# Results for crystals that contain tungsten: volume per atom and density of states near the Fermi level

This table contains calculated values of volume per atom and density of states near the Fermi level for 12 crystals that contain tungsten. The calculations used LDA and were carried out in SIESTA.

```json
[
  {"crystal": "In2W2SiP (Amm2)", "volume per atom (Å³)": 18.1, "DOS within 0.2 eV of the Fermi level (states/eV per atom)": 0.5},
  {"crystal": "TiWSeS3 (P3m1)", "volume per atom (Å³)": 17.8, "DOS within 0.2 eV of the Fermi level (states/eV per atom)": 0.3},
  {"crystal": "HfTiW2Mo2 (Imm2)", "volume per atom (Å³)": 16.9, "DOS within 0.2 eV of the Fermi level (states/eV per atom)": 0.5},
  {"crystal": "Ti3W (P2/m)", "volume per atom (Å³)": 15.7, "DOS within 0.2 eV of the Fermi level (states/eV per atom)": 1.4},
  {"crystal": "TaW3Mo2 (Cm)", "volume per atom (Å³)": 15.6, "DOS within 0.2 eV of the Fermi level (states/eV per atom)": 0.4},
  {"crystal": "WP (WC type)", "volume per atom (Å³)": 14.1, "DOS within 0.2 eV of the Fermi level (states/eV per atom)": 0.4},
  {"crystal": "TiAlWC (P-3m1)", "volume per atom (Å³)": 13.0, "DOS within 0.2 eV of the Fermi level (states/eV per atom)": 0.3},
  {"crystal": "TiWN (R3m)", "volume per atom (Å³)": 11.7, "DOS within 0.2 eV of the Fermi level (states/eV per atom)": 0.6},
  {"crystal": "HfWO4 (Cmmm)", "volume per atom (Å³)": 11.6, "DOS within 0.2 eV of the Fermi level (states/eV per atom)": 0.7},
  {"crystal": "Co3Cu3W2 (Amm2)", "volume per atom (Å³)": 11.5, "DOS within 0.2 eV of the Fermi level (states/eV per atom)": 0.9},
  {"crystal": "Co3Ni3W2 (Amm2)", "volume per atom (Å³)": 11.0, "DOS within 0.2 eV of the Fermi level (states/eV per atom)": 0.8},
  {"crystal": "WC (WC type)", "volume per atom (Å³)": 10.2, "DOS within 0.2 eV of the Fermi level (states/eV per atom)": 0.1}
]
```

No clear relation between density of states near the Fermi level and volume per atom is seen in this table. The largest value of density of states near the Fermi level is found for Ti3W, the smallest for WC. The two values are 1.4 states/eV per atom and 0.1 states/eV per atom. LDA usually underestimates volumes slightly, so the densities come out slightly high.